All values below come from PBE calculations in Quantum ESPRESSO 7.5 and give the density of states near the Fermi level and defect formation energy of 9 boron interstitials.

| crystal | crystal structure | defect | DOS within 0.4 eV of the Fermi level (states/eV per atom) | defect formation energy (eV) |
|---|---|---|---|---|
| Ti | hcp | B interstitial, cell of 37 atoms | 1.20 | -0.28 |
| WN | wurtzite | B interstitial, cell of 37 atoms | 0.57 | 0.29 |
| Fe | I4/mmm | B interstitial, cell of 33 atoms | 1.20 | 0.59 |
| Al4CuIr | I422 | B interstitial, cell of 25 atoms | 0.35 | 0.79 |
| Ru | hcp | B interstitial, cell of 37 atoms | 0.81 | 1.10 |
| CaPt2 | cubic Laves | B interstitial, cell of 25 atoms | 0.54 | 1.70 |
| MoN | P6_3mc | B interstitial, cell of 33 atoms | 0.42 | 3.70 |
| LiBC5 | Amm2 | B interstitial, cell of 29 atoms | 0.09 | 3.97 |
| Nb8CN7 | P-3m1 | B interstitial, cell of 33 atoms | 0.27 | 5.25 |

As a rule, where the defect formation energy is higher, the density of states near the Fermi level is lower. Not every pair follows the rule. The defect formation energy of the B interstitial in CaPt2 is higher than that of the B interstitial in Al4CuIr, 1.70 eV against 0.79 eV, yet its density of states near the Fermi level, 0.54 states/eV per atom, is higher than that of the B interstitial in Al4CuIr, 0.35 states/eV per atom.

The defects are neutral. Their energies refer to atoms exchanged with the pure elements.